We calculate the electronic permittivity, lattice parameter c and lattice parameter b of 11 crystals of space group C222 with PBE, using VASP, and collect the results below. The calculations do not produce the mean atomic mass. The formula determines it.

```
crystal    electronic relative permittivity  mean atomic mass (u)  c (Å)    b (Å)
Zr2GeO6                               2.759                 39.01  6.578  10.1755
Hf2GeO6                               2.631                 58.40  6.531  10.1228
TiSn2O6                               3.004                 42.36  6.528  10.2763
TiGe2O6                               2.973                 32.12  6.091   9.8100
HfSi2O6                               2.489                 36.74  6.016   9.8920
Si2SnO6                               2.561                 30.10  5.913   9.6217
Ti2CO6                                3.764                 22.64  5.784   8.7518
ZrHf2TiO8                             4.747                 52.01  5.605  10.4392
ZrHfTi2O8                             5.489                 41.12  5.537  10.2045
HfGe2SnO8                             4.230                 47.54  5.500  10.0097
HfTiGe2O8                             4.748                 41.63  5.365  10.0113
```

- The electronic permittivity ranges from 2.489 for HfSi2O6 up to 5.489 for ZrHfTi2O8.
- A larger lattice parameter c usually goes with a lower electronic permittivity in this set.
- Zr2GeO6 and HfSi2O6 go the other way. Zr2GeO6 has the larger lattice parameter c, 6.578 Å against 6.016 Å, and still its electronic permittivity is higher, 2.759 against 2.489.
- ZrHfTi2O8 and HfGe2SnO8 share almost the same lattice parameter c (5.537 Å, 5.500 Å) and still differ clearly in electronic permittivity (5.489, 4.230).
- For the 6 crystals that contain titanium, the electronic permittivity averages 4.121. The rest average 2.934.